# Current results on density, mean nearest-neighbour distance, formation energy and density of states near the Fermi level for crystals of space group R-3m

The table below lists the density, mean nearest-neighbour distance, formation energy and density of states near the Fermi level I have calculated so far for 11 crystals of space group R-3m, using LDA in SIESTA.

```
crystal   density (g/cm³)  mean nearest-neighbour distance (Å)  formation energy (eV/atom)  DOS within 0.2 eV of the Fermi level (states/eV per atom)
FeAu                 14.7                                 2.69                      0.3334                                                      0.909
TiCu                  7.0                                 2.61                      0.1028                                                      0.973
PtIr                 22.6                                 2.71                      0.0877                                                      1.278
LiSn2As2              5.8                                 2.71                     -0.2852                                                      0.296
Bi3Se4                8.0                                 2.91                     -0.3299                                                      0.393
Ga2TeS                6.0                                 2.70                     -0.3623                                                      0.404
SrSi2                 3.5                                 2.64                     -0.4644                                                      0.188
Nb2SiC                6.8                                 2.30                     -0.5011                                                      0.654
InAuO2                9.9                                 2.07                     -1.2057                                                      0.148
Nb5CN4                8.4                                 2.18                     -1.4371                                                      0.425
ScHfN2                9.5                                 2.22                     -2.6151                                                      0.216
```

Among these results, ScHfN2 has the lowest formation energy (-2.6151 eV/atom) and FeAu the highest formation energy (0.3334 eV/atom). Broadly, a crystal with a larger mean nearest-neighbour distance also has a higher formation energy in these results. The trend does not hold for Bi3Se4 and FeAu. Although the mean nearest-neighbour distance of Bi3Se4 is larger (2.91 Å compared with 2.69 Å), its formation energy of -0.3299 eV/atom is lower than the 0.3334 eV/atom of FeAu.